### Change in volume per atom, distance to the site's neighbours and substitution energy of selected molybdenum-doped crystals

Using VASP 6.6.1 at the PBE level, the change in volume per atom, distance to the site's neighbours and substitution energy were obtained for 10 molybdenum-doped crystals. They are listed below.

```
crystal	crystal structure	defect	change in volume (%)	mean distance to neighbours (Å)	substitution energy (eV)
In2O3	R-3c	Mo-doped, cell of 30 atoms	-0.2	2.102	0.67
NbN	NiAs type	Mo-doped, cell of 36 atoms	-0.3	2.188	1.72
ZrTi2N3	Immm	Mo-doped, cell of 30 atoms	-1.4	2.214	2.65
TaNb3N4	P-6m2	Mo-doped, cell of 32 atoms	-0.5	2.219	1.26
TiSiN2	R-3m	Mo-doped, cell of 28 atoms	0.6	2.247	2.33
TaP	WC type	Mo-doped, −1.2% biaxial strain in the (0001) plane, cell of 36 atoms	-0.4	2.506	0.53
TiCoNiSi3	R3m	Mo-doped, −1% biaxial strain in the (0001) plane, cell of 24 atoms	-0.4	2.597	0.59
TiZn	CsCl type	Mo-doped, cell of 32 atoms	-0.5	2.748	1.20
Nb	bcc	Mo-doped, cell of 32 atoms	-0.5	2.816	-0.22
Nb3W	Fm-3m	Mo-doped, cell of 32 atoms	-0.1	2.825	-0.11
```

The substitution energy tends to fall as the distance to the site's neighbours rises. The tendency does not hold for Mo-doped TiSiN2 and Mo-doped In2O3. Although Mo-doped TiSiN2 has the larger distance to the site's neighbours of the two (2.247 Å, 2.102 Å), its substitution energy of 2.33 eV is higher than the 0.67 eV of Mo-doped In2O3. The tendency also fails for Mo-doped TiZn and Mo-doped TaP. Although Mo-doped TiZn has the larger distance to the site's neighbours of the two (2.748 Å, against 2.506 Å for Mo-doped TaP), its substitution energy is higher: 1.20 eV as opposed to 0.53 eV. The distance to the site's neighbours hardly differs between Mo-doped ZrTi2N3 and Mo-doped TaNb3N4 (2.214 Å, 2.219 Å), while the substitution energy does: 2.65 eV against 1.26 eV. Mo-doped ZrTi2N3 has the highest substitution energy in the table (2.65 eV) and Mo-doped Nb the lowest (-0.22 eV).

We treat the defects as neutral. Their energies refer to exchange of atoms with the pure elements.